### Calculated net spin moment per atom and density of states near the Fermi level for films that contain cobalt

This brief collects calculated values of net spin moment per atom and density of states near the Fermi level for 17 films that contain cobalt. All calculations were done with r2SCAN in VASP. Structural relaxation was done beforehand, with PBEsol.

```json
[
  {"crystal": "CoNi2Pt2(010)", "crystal structure": "Imm2", "film": "3.6 Å", "net moment per atom (μB)": 0.944, "DOS within 0.2 eV of the Fermi level (states/eV per atom)": 1.0},
  {"crystal": "CoNi6(100)", "crystal structure": "C2/m", "film": "9.9 Å", "net moment per atom (μB)": 0.892, "DOS within 0.2 eV of the Fermi level (states/eV per atom)": 1.1},
  {"crystal": "Co3Ni2Pt(001)", "crystal structure": "–", "film": "10 Å, Co at the surface", "net moment per atom (μB)": 1.271, "DOS within 0.2 eV of the Fermi level (states/eV per atom)": 0.9},
  {"crystal": "Ba2CoPdAs2(11-20)", "crystal structure": "–", "film": "9 Å, Co at the surface", "net moment per atom (μB)": 0.377, "DOS within 0.2 eV of the Fermi level (states/eV per atom)": 0.4},
  {"crystal": "CoPd(001)", "crystal structure": "C2/m", "film": "13.1 Å", "net moment per atom (μB)": 1.176, "DOS within 0.2 eV of the Fermi level (states/eV per atom)": 0.8},
  {"crystal": "FeCoNi(100)", "crystal structure": "I4mm", "film": "3.7 Å", "net moment per atom (μB)": 1.881, "DOS within 0.2 eV of the Fermi level (states/eV per atom)": 0.8},
  {"crystal": "MnCoP(010)", "crystal structure": "Pnma", "film": "6.8 Å", "net moment per atom (μB)": 1.222, "DOS within 0.2 eV of the Fermi level (states/eV per atom)": 0.6},
  {"crystal": "CoRu(11-20)", "crystal structure": "R-3m", "film": "5.2 Å", "net moment per atom (μB)": 1.009, "DOS within 0.2 eV of the Fermi level (states/eV per atom)": 1.2},
  {"crystal": "CaCo2As2(101)", "crystal structure": "I4/mmm", "film": "11.0 Å", "net moment per atom (μB)": 0.273, "DOS within 0.2 eV of the Fermi level (states/eV per atom)": 0.6},
  {"crystal": "Co3Ni2Ru(110)", "crystal structure": "Pmmm", "film": "6.1 Å", "net moment per atom (μB)": 1.375, "DOS within 0.2 eV of the Fermi level (states/eV per atom)": 1.0},
  {"crystal": "CoPt(001)", "crystal structure": "P2/m", "film": "6.5 Å", "net moment per atom (μB)": 1.193, "DOS within 0.2 eV of the Fermi level (states/eV per atom)": 0.9},
  {"crystal": "Co2NiPd(110)", "crystal structure": "Pmmm", "film": "6.2 Å", "net moment per atom (μB)": 1.270, "DOS within 0.2 eV of the Fermi level (states/eV per atom)": 0.8},
  {"crystal": "CoCu(100)", "crystal structure": "C2/m", "film": "8.1 Å", "net moment per atom (μB)": 0.884, "DOS within 0.2 eV of the Fermi level (states/eV per atom)": 0.6},
  {"crystal": "MnCo(110)", "crystal structure": "CsCl type", "film": "4.0 Å", "net moment per atom (μB)": 2.715, "DOS within 0.2 eV of the Fermi level (states/eV per atom)": 1.0},
  {"crystal": "Co5Ru(100)", "crystal structure": "C2/m", "film": "18.3 Å", "net moment per atom (μB)": 1.655, "DOS within 0.2 eV of the Fermi level (states/eV per atom)": 0.8},
  {"crystal": "Fe2CoNi(001)", "crystal structure": "Cmcm", "film": "4.0 Å", "net moment per atom (μB)": 2.124, "DOS within 0.2 eV of the Fermi level (states/eV per atom)": 0.5},
  {"crystal": "CoNiPt(110)", "crystal structure": "I4mm", "film": "9.3 Å", "net moment per atom (μB)": 1.028, "DOS within 0.2 eV of the Fermi level (states/eV per atom)": 0.9}
]
```

The largest net spin moment per atom in the table belongs to MnCo(110), at 2.715 μB, and the smallest to CaCo2As2(101), at 0.273 μB. There is no clear connection between the density of states near the Fermi level and the net spin moment per atom of these crystals.